We calculated the density and formation energy of 9 crystals of space group P3m1 that contain nitrogen with r2SCAN in the unnamed plane-wave code. The results are collected in the table.

```
crystal	density (g/cm³)	formation energy (eV/atom)
TaW3CN3	15.8	-0.43
TaW2MoCN3	14.0	-0.51
HfNbW2N4	13.6	-0.74
Ta2Nb2CN	11.6	-0.81
WMo7N8	10.0	-0.49
RuMoN2	9.2	0.06
TaCr3CN3	9.1	-0.44
ZnGeN2	6.0	-0.12
B4PN3	3.3	-0.65
```

The formation energy does not follow the density in any clear way here.